So what's in the table: 12 crystals of four elements, with mean nearest-neighbour distance, density, density of states near the Fermi level and formation energy for each, worked out using PBEsol in GPAW 26.7.0.

| crystal | mean nearest-neighbour distance (Å) | density (g/cm³) | DOS within 0.2 eV of the Fermi level (states/eV per atom) | formation energy (eV/atom) |
|---|---|---|---|---|
| Y4BiAsO4 (C2/m) | 2.42 | 6.288 | 0.13 | −2.780 |
| NiPtSiGe (P2_1/m) | 2.34 | 10.461 | 0.32 | −0.561 |
| ZrIr3Si3Ge (Pm) | 2.44 | 11.079 | 0.32 | −0.604 |
| Li4InAgPb2 (R-3m) | 2.84 | 7.356 | 0.33 | −0.277 |
| InNi2AuSb (P3m1) | 2.58 | 10.956 | 0.40 | −0.204 |
| In4AgAuSn4 (C2) | 2.84 | 8.430 | 0.42 | −0.070 |
| CaMnIrP2 (I-4m2) | 2.45 | 7.660 | 0.46 | −0.870 |
| TiNbVN3 (Imm2) | 2.08 | 6.823 | 0.55 | −1.408 |
| Co3Si2SeS (R3m) | 2.22 | 6.353 | 0.64 | −0.300 |
| Hf2TiP2O (I4/mmm) | 2.28 | 8.666 | 0.72 | −1.460 |
| CoNiIrW (Pmmm) | 2.57 | 16.422 | 0.74 | −0.120 |
| Zr2NbV2Re (C2/m) | 2.75 | 9.109 | 1.13 | −0.174 |

In most cases, a crystal with a higher formation energy also has a larger mean nearest-neighbour distance. It doesn't hold for Co3Si2SeS compared with Y4BiAsO4. Its formation energy is higher (−0.300 eV/atom against −2.780 eV/atom), yet its mean nearest-neighbour distance, at 2.22 Å, is smaller than that of Y4BiAsO4, at 2.42 Å. If you split off the 3 crystals that contain indium, their average formation energy is −0.184 eV/atom, compared with −0.920 eV/atom for the others.